For 15 germanium-doped crystals, the change in volume per atom, substitution energy and distance to the site's neighbours were calculated with r2SCAN using VASP and are given below.

| crystal | crystal structure | defect | change in volume (%) | substitution energy (eV) | mean distance to neighbours (Å) |
|---|---|---|---|---|---|
| V3Si | Pm-3n | Ge-doped, cell of 32 atoms | 0.468 | 0.45 | 2.65 |
| GaIn2Te2Se | P3m1 | Ge-doped, cell of 24 atoms | 0.031 | 0.53 | 2.96 |
| AlRu | CsCl type | Ge-doped, cell of 32 atoms | -0.006 | 0.55 | 2.56 |
| NiSi | Pmmn | Ge-doped, cell of 32 atoms | 0.965 | 0.68 | 2.41 |
| WMoSi4 | P2 | Ge-doped, cell of 36 atoms | 0.540 | 0.77 | 2.65 |
| In3P2N | Pm | Ge-doped, cell of 24 atoms | 5.476 | 0.77 | 2.58 |
| RuSi | CsCl type | Ge-doped, cell of 32 atoms | 0.675 | 0.94 | 2.56 |
| In2AsP | Cm | Ge-doped, cell of 24 atoms | 0.976 | 1.44 | 2.61 |
| AlGaIn2As4 | R3m | Ge-doped, cell of 32 atoms | 1.011 | 1.73 | 2.55 |
| AlGaSbAs | R3m | Ge-doped, cell of 28 atoms | 0.920 | 1.78 | 2.65 |
| Al2Ga4As3P3 | P3m1 | Ge-doped, cell of 36 atoms | 0.713 | 1.87 | 2.44 |
| Rb3As | P6_3/mmc | Ge-doped, cell of 24 atoms | 2.108 | 2.25 | 3.84 |
| GaAl3N4 | Cm | Ge-doped, cell of 32 atoms | 1.220 | 3.35 | 2.00 |
| KAlSiO4 | P31c | Ge-doped, cell of 42 atoms | 1.107 | 3.97 | 1.74 |
| La2O3 | P-3m1 | Ge-doped, cell of 30 atoms | 5.004 | 8.32 | 2.98 |

A general tendency is observed for the change in volume per atom and the substitution energy to rise together. One departure is seen for Ge-doped In3P2N, whose change in volume per atom of 5.476 % is larger than the 0.713 % of Ge-doped Al2Ga4As3P3, while its substitution energy of 0.77 eV is lower than the 1.87 eV of Ge-doped Al2Ga4As3P3.

The energies listed are for neutral defects, the atoms being exchanged with the pure elements.